### Maximum zone-centre phonon frequency without LO shift, minimum optical phonon frequency and lattice parameter a of crystals of the CdI2 type

The table gives maximum zone-centre phonon frequency without LO shift, minimum optical phonon frequency and lattice parameter a for 10 crystals of the CdI2 type, calculated with r2SCAN+rVV10 in VASP.

```
crystal,"max. phonon at Γ, no LO shift (cm⁻¹)",min. optical phonon at Γ (cm⁻¹),a (Å)
PtO2,572.55,521.8,3.1341
PtS2,343.97,304.5,3.5549
TaS2,379.62,221.0,3.3696
SnS2,350.89,210.7,3.6572
PtSe2,227.21,175.1,3.7342
ZrS2,329.01,163.7,3.6743
HfS2,337.27,158.8,3.6234
TiS2,380.14,147.8,3.4121
HfSe2,221.66,105.1,3.7491
NiTe2,224.72,80.6,3.8485
```

Lattice parameter a and maximum zone-centre phonon frequency without LO shift tend to move in opposite directions in this table. An exception is SnS2. Its lattice parameter a, 3.6572 Å, is larger than that of PtS2, 3.5549 Å, but its maximum zone-centre phonon frequency without LO shift, 350.89 cm⁻¹, is higher than the 343.97 cm⁻¹ of PtS2.

The lattice parameter a shows no steady trend along TiS2 3.4121 Å, ZrS2 3.6743 Å, HfS2 3.6234 Å, where a single element is replaced by the next one down its group. Lattice parameter a ranges from 3.1341 Å for PtO2 to 3.8485 Å for NiTe2.